We ran PBE calculations in VASP for 6 films that contain iodine. The table gives the resulting mean nearest-neighbour distance and surface energy for each of them.

| crystal | crystal structure | film | mean nearest-neighbour distance (Å) | surface energy (J/m²) |
|---|---|---|---|---|
| Ca4AsPI2(010) | C2/m | 10.9 Å | 2.9285 | 0.665 |
| Sr2IBrCl2(11-20) | R3m | 7.2 Å | 2.9461 | 0.257 |
| LiI(110) | rock salt | 12.8 Å | 2.8069 | 0.151 |
| KIO4(001) | I4_1/a | 6.5 Å | 1.9760 | 0.128 |
| Cs2PdI2F4(100) | C2/m | 17.7 Å | 2.3884 | 0.109 |
| AgIO4(110) | I-42m | 11.1 Å | 1.8970 | 0.064 |

Ca4AsPI2(010) has the highest surface energy of all entries (0.665 J/m²), while AgIO4(110) has the lowest (0.064 J/m²). On the whole, a larger mean nearest-neighbour distance tends to come with a higher surface energy. Sr2IBrCl2(11-20) and Ca4AsPI2(010) go against this tendency. With a mean nearest-neighbour distance of 2.9461 Å, Sr2IBrCl2(11-20) is above Ca4AsPI2(010) (2.9285 Å), while the surface energy of Sr2IBrCl2(11-20), 0.257 J/m², is lower than that of Ca4AsPI2(010), 0.665 J/m². Ca4AsPI2(010) and Sr2IBrCl2(11-20) have nearly the same mean nearest-neighbour distance (2.9285 Å and 2.9461 Å), but clearly different values of the surface energy: 0.665 J/m² and 0.257 J/m².